Crystals of space group P3m1: bulk modulus and mean nearest-neighbour distance

We use GPAW 26.7.0 to calculate, with PBEsol, the bulk modulus and mean nearest-neighbour distance of 14 crystals of space group P3m1. The table collects the results. The formula fixes the mean atomic mass, so no calculation enters it.

| crystal | bulk modulus (GPa) | mean atomic mass (u) | mean nearest-neighbour distance (Å) |
|---|---|---|---|
| BaSrZnAs2 | 39 | 88.0 | 2.86 |
| Ag2PbAsI | 41 | 125.0 | 2.72 |
| Cd2Hg2Te3Se | 43 | 136.0 | 2.75 |
| MgHg2Te2S | 44 | 118.8 | 2.64 |
| Mg4TeSe3 | 44 | 57.7 | 2.59 |
| CdHg2Te2Se | 44 | 141.3 | 2.73 |
| CdHgTeS | 49 | 118.2 | 2.61 |
| In3SbAs2 | 49 | 102.7 | 2.67 |
| Zn3Te2Se | 53 | 88.4 | 2.53 |
| In3SbP2 | 57 | 88.0 | 2.58 |
| Ga5InAs6 | 66 | 76.1 | 2.48 |
| Al2BAs3 | 82 | 48.3 | 2.27 |
| YAlN2 | 139 | 36.0 | 1.99 |
| VMo2SiC4 | 210 | 39.9 | 1.96 |

On the whole, the crystals with the higher bulk modulus have the smaller mean nearest-neighbour distance. Compare In3SbAs2 and Mg4TeSe3. The bulk modulus of In3SbAs2 is higher, 49 GPa against 44 GPa, but its mean nearest-neighbour distance is larger: 2.67 Å against 2.59 Å. Of all entries, BaSrZnAs2 shows the largest mean nearest-neighbour distance (2.86 Å), while VMo2SiC4 shows the smallest mean nearest-neighbour distance (1.96 Å).